### Band gap and lattice parameter a of crystals with the Heusler structure that contain phosphorus

We calculated band gap and lattice parameter a for 9 crystals with the Heusler structure that contain phosphorus. The method was PBEsol, and the program was VASP.

```
crystal  band gap (eV)   a (Å)
Li2CuP             0.0  5.7594
Sr2AuP             0.5  7.4177
CsK2P              1.2  8.0487
LiAg2P             0.0  6.2176
Ca2AuP             0.3  7.0485
CsNa2P             0.9  7.5166
MnNi2P             0.0  5.6045
Ba2AuP             0.6  7.7328
KNa2P              1.0  7.1628
```

In the series Ca2AuP 0.3 eV, Sr2AuP 0.5 eV, Ba2AuP 0.6 eV, one element moves down a group. The band gap rises at each step. Where the lattice parameter a is larger, the band gap is usually larger too. One exception involves Ba2AuP and KNa2P. Of the two, Ba2AuP has the larger lattice parameter a, 7.7328 Å to 7.1628 Å. Its band gap, at 0.6 eV, is smaller than the 1.0 eV of KNa2P.